Using UPET, PET-MAD-S 1.6 calculations were carried out for 6 crystals that contain platinum. The table holds their calculated minimum optical phonon frequency and bulk modulus.

```
crystal      structure  min. optical phonon at Γ (cm⁻¹)  bulk modulus (GPa)
PtGe4Te3Se2         Cm                             37.6                48.9
NaPdPtSb          P3m1                             95.1                79.5
Zn3Pt3Sn2         Pmm2                             32.9               103.4
PdPtGe2         Pmn2_1                             63.0               130.5
Ti4PdPt3Sn4      P-43m                             77.2               132.4
PdPt3Si3Ge          Pm                             37.8               157.1
```

The bulk modulus and the minimum optical phonon frequency showed no evident connection across these crystals. PdPt3Si3Ge had the highest bulk modulus, at 157.1 GPa, and PtGe4Te3Se2 the lowest, at 48.9 GPa.